So far I have finished 7 crystals that contain arsenic. The table shows their formation energy and volume per atom, all calculated with PBE+D3(BJ) in CP2K 2026.2.

| crystal | formation energy (eV/atom) | volume per atom (Å³) |
|---|---|---|
| Al5Sb3AsP (R3m) | -0.19 | 26.002 |
| ZnSnAs2 (R3m) | -0.09 | 25.478 |
| Ga3SbAs2 (I-4m2) | -0.20 | 24.962 |
| InBBiAs (R3m) | 0.35 | 24.784 |
| Al3Ga2SbAs4 (R3m) | -0.32 | 24.162 |
| Al2GaInSb2As2 (Fmm2) | -0.18 | 27.330 |
| In4As3P (P-4m2) | -0.19 | 28.042 |

The values of formation energy do not follow the volume per atom in any obvious way. Among the crystals that contain antimony, 4 in all, the formation energy averages -0.22 eV/atom, against 0.02 eV/atom for the others. InBBiAs comes out with the highest formation energy in the table, 0.35 eV/atom, while the lowest formation energy, -0.32 eV/atom, belongs to Al3Ga2SbAs4.